### Formation energy and density in crystals of two elements

This table covers 13 crystals of two elements. For each, it gives the formation energy and density. We calculated them with MACE-MPA-0 in MACE.

<table>
<tr><th>crystal</th><th>structure</th><th>formation energy (eV/atom)</th><th>density (g/cm³)</th></tr>
<tr><td>Ta3Rh</td><td>Pm-3n</td><td>-0.3162</td><td>15.8</td></tr>
<tr><td>ZrV2</td><td>cubic Laves</td><td>0.0506</td><td>6.4</td></tr>
<tr><td>GeB4</td><td>R-3m</td><td>0.2869</td><td>4.0</td></tr>
<tr><td>NaIn</td><td>R-3m</td><td>-0.0695</td><td>4.1</td></tr>
<tr><td>GeSn4</td><td>R-3m</td><td>0.0362</td><td>5.5</td></tr>
<tr><td>SrB6</td><td>Pm-3m</td><td>-0.4663</td><td>3.5</td></tr>
<tr><td>WAs2</td><td>C2/m</td><td>-0.0753</td><td>10.6</td></tr>
<tr><td>La7Pd3</td><td>P6_3mc</td><td>-0.5262</td><td>6.9</td></tr>
<tr><td>FeB</td><td>I4_1/amd</td><td>-0.3834</td><td>7.1</td></tr>
<tr><td>Co2Pd</td><td>I4/mcm</td><td>0.4235</td><td>9.1</td></tr>
<tr><td>NbTe2</td><td>C2/m</td><td>-0.5056</td><td>7.0</td></tr>
<tr><td>TiGe2</td><td>Fddd</td><td>-0.4338</td><td>6.7</td></tr>
<tr><td>TiNb</td><td>I4_1/amd</td><td>0.0387</td><td>6.7</td></tr>
</table>

The density ranges from 3.5 g/cm³ for SrB6 to 15.8 g/cm³ for Ta3Rh. The density and the formation energy show no clear relation in this table. The mean density is 4.9 g/cm³ for the 3 crystals that contain boron. It is 7.9 g/cm³ for the remaining ones.